## Films that contain niobium: density of states near the Fermi level and surface energy from calculation

The density of states near the Fermi level and surface energy shown for these 13 films that contain niobium are calculated values, obtained with PBE in VASP.

```
crystal           crystal structure    film  DOS within 0.2 eV of the Fermi level (states/eV per atom)  surface energy (J/m²)
HfNbO4(100)                    Pmmn   3.6 Å                                                       0.21                    0.7
Nb5CN4(001)                    I4/m   8.8 Å                                                       0.50                    1.2
TiNb2MoN4(11-20)              P-6m2   4.4 Å                                                       0.52                    2.4
Nb2AlC(10-10)              P6_3/mmc  13.5 Å                                                       0.55                    2.8
Nb2CN(11-20)                   P3m1   8.2 Å                                                       0.57                    1.4
Nb2SiN3(10-10)                P-3m1   7.4 Å                                                       0.58                    1.2
HfNbAlC(10-10)                P-3m1  11.1 Å                                                       0.59                    2.6
Nb3CN2(11-20)                 P-6m2   6.0 Å                                                       0.61                    2.7
Ti3NbN4(110)                 P4/mmm   4.3 Å                                                       0.63                    1.2
Nb2CO(10-10)                   R-3m   4.6 Å                                                       0.68                    2.2
NbGa3(100)                   I4/mmm   5.7 Å                                                       0.75                    1.5
NbNi3(100)                   I4/mmm   5.5 Å                                                       1.21                    2.5
ScNb(11-20)                 WC type   4.6 Å                                                       1.63                    1.4
```

As far as this table goes, surface energy and density of states near the Fermi level appear unrelated.